**Crystals that contain arsenic: calculated formation energy, mean nearest-neighbour distance and density**

For 13 crystals that contain arsenic, the table shows the formation energy, mean nearest-neighbour distance and density. These were obtained from PET-OMat-S calculations in UPET. The mean atomic mass follows directly from the formula. No calculation is needed for it.

| crystal | structure | formation energy (eV/atom) | mean nearest-neighbour distance (Å) | density (g/cm³) | mean atomic mass (u) |
|---|---|---|---|---|---|
| NiAs | NiAs type | -0.283 | 2.44 | 7.7 | 66.81 |
| InTlAsCl | Fmmm | -0.452 | 2.85 | 6.0 | 107.39 |
| In3Sb2As | Imm2 | -0.146 | 2.75 | 5.4 | 110.48 |
| AlGa4B3As4N4 | P3m1 | -0.201 | 1.86 | 5.1 | 43.38 |
| Al3In5Sb6As2 | Pm | -0.149 | 2.68 | 5.0 | 95.97 |
| AlGa5As6 | P31m | -0.352 | 2.49 | 4.8 | 68.76 |
| Al2Ga2Sb3As | Pm | -0.197 | 2.58 | 4.6 | 79.20 |
| Ag2As2Te3S3 | Cm | 0.027 | 2.47 | 4.6 | 84.46 |
| AlGa3As2P2 | Cm | -0.411 | 2.41 | 4.2 | 55.99 |
| Al5InAs6 | P31m | -0.433 | 2.49 | 4.0 | 58.27 |
| K2PdAs2 | Cmcm | -0.493 | 2.85 | 3.8 | 66.89 |
| Mg3AsN | Pnma | -0.750 | 2.26 | 3.5 | 32.37 |
| MgZnAsCl | P3m1 | -0.613 | 2.46 | 3.1 | 50.01 |

Most crystals with a higher mean atomic mass also have a larger mean nearest-neighbour distance. The rule is not strict. The tendency fails for Ag2As2Te3S3 and K2PdAs2. Of the two, Ag2As2Te3S3 has the higher mean atomic mass, with 84.46 u against 66.89 u. But the mean nearest-neighbour distance of Ag2As2Te3S3 is smaller: 2.47 Å against 2.85 Å.